# Computed maximum gap near the Fermi level and maximum atomic spin moment of point defects in crystals that contain nitrogen

Calculated maximum gap near the Fermi level and maximum atomic spin moment for 9 point defects in crystals that contain nitrogen are given in the table. The calculations used PBE+D3 as implemented in CP2K. Structural relaxation was carried out separately, with PBEsol, prior to these calculations.

```
crystal,crystal structure,defect,max. gap near the Fermi level (eV),max. spin moment of an atom (μB)
Si3N4,P6_3/m,"far pair of C dopants, cell of 28 atoms",2.7,0.85
La3Al3N2O6,Cm,"Al vacancy (3-fold site), cell of 27 atoms",2.3,0.35
GaAlN2,C222,"Al vacancy, −1.5% biaxial strain in the (110) plane, cell of 31 atoms",2.0,0.69
MgSiN2,I-42d,"N vacancy, cell of 31 atoms",1.9,0.40
GaAl3N4,P-43m,25% C,1.8,0.56
Si2GeN4,Pm,6.25% S,1.5,0.38
Si3Ge3N8,R-3m,12.5% C,1.2,0.53
Li4NF,I4_1/a,"F vacancy, cell of 23 atoms",0.3,0.30
AlGaIn2N4,I-4,"In vacancy (site 1 of 2), +1.5% biaxial strain in the (001) plane, cell of 31 atoms",0.2,0.27
```

There is a general tendency for the maximum gap near the Fermi level to be larger in crystals whose maximum atomic spin moment is larger, with some departures. This does not hold for GaAl3N4 with 25% C and the Al vacancy in La3Al3N2O6. Although the maximum atomic spin moment of GaAl3N4 with 25% C is larger (0.56 μB compared with 0.35 μB), its maximum gap near the Fermi level is smaller (1.8 eV compared with 2.3 eV). At the upper end of the maximum atomic spin moment values is Si3N4 (far pair of C dopants) with 0.85 μB. At the lower end is the In vacancy in AlGaIn2N4 with 0.27 μB.